Here 12 crystals of three elements are set side by side by their effective electron mass, elastic constant C44 and Poisson's ratio. Every value was computed with r2SCAN using the unnamed code.

```
crystal          structure  electron mass (mₑ)  C44 (GPa)  Poisson's ratio
ZrSn3S8               R-3m               0.456         23            0.240
BaZrO3    cubic perovskite               0.516         91            0.245
ZnAl2Se4               I-4               0.215         39            0.245
LiAlO2            P4_12_12               0.485         65            0.270
LuAl3O6                 R3               0.418        108            0.270
ScPtSb        half-Heusler               1.117         68            0.290
TaAgO3               Fd-3m               0.447         80            0.291
ScPdSb        half-Heusler               0.813         60            0.298
Sc3InO6                 R3               0.613         84            0.308
Ga3InO6                 R3               0.232         77            0.315
ZrCdO3                 R3c               0.421         74            0.322
Zn2SeO               P-4m2               0.127         39            0.341
```

The highest Poisson's ratio in the table belongs to Zn2SeO, at 0.341, while ZrSn3S8 sits at the other end with 0.240. No consistent relation between the Poisson's ratio and the effective electron mass emerges from these values. ScPtSb and TaAgO3 are almost identical in Poisson's ratio, at 0.290 and 0.291, yet their effective electron mass differs clearly: 1.117 mₑ against 0.447 mₑ.